**Crystals of space group I-42m: effective electron mass, density and band gap**

For 7 crystals of space group I-42m we calculated the effective electron mass, density and band gap with PBE in VASP, and the results are gathered in the table below.

```
crystal      electron mass (mₑ)  density (g/cm³)  band gap (eV)
NaScTi2O6                 1.297             3.96          2.084
HfAg4S4                   0.317             5.76          1.068
Al8Bi2SbAs5               0.065             4.42          0.438
LiZn2InSe4                0.144             4.69          1.360
ScAlIn2N4                 0.230             5.24          1.552
NaLaZr2O6                 1.227             5.30          3.675
Zr3HfSe8                  0.207             6.15          0.565
```

Of all the crystals in the table, NaScTi2O6 has the largest effective electron mass at 1.297 mₑ, while Al8Bi2SbAs5 has the smallest at 0.065 mₑ. Crystals with a larger effective electron mass mostly have a larger band gap as well, although the trend is not strict. The tendency does not hold for NaScTi2O6 and NaLaZr2O6. Although the effective electron mass of NaScTi2O6 is larger (1.297 mₑ against 1.227 mₑ), its band gap is smaller than that of NaLaZr2O6 (2.084 eV against 3.675 eV).